This report covers 7 crystals of three elements. Their densities of states near the Fermi level were obtained from LDA calculations carried out with GPAW 26.7.0. We did not relax the structures with the same method. They had been relaxed with PBEsol before these calculations. The mean atomic mass is not a calculated property here. It is taken straight from the composition given by the formula.

```
crystal,structure,mean atomic mass (u),DOS within 0.2 eV of the Fermi level (states/eV per atom)
Mn3Pt2W3,P-6m2,138.31,0.94
Hf2Ga6C,Fm-3m,87.48,0.61
VPtSi,P6_3/mmc,91.37,1.03
Pt4SiGe3,Pm,128.29,0.24
Ni3PdSi4,Pm,49.35,0.26
Co3Cu2Ru,Pmmm,67.49,1.15
Al2AsP,R-3m,39.96,0.32
```

The highest density of states near the Fermi level belongs to Co3Cu2Ru (1.15 states/eV per atom), the lowest density of states near the Fermi level to Pt4SiGe3 (0.24 states/eV per atom). We looked for a trend between the density of states near the Fermi level and the mean atomic mass here and found none worth stating.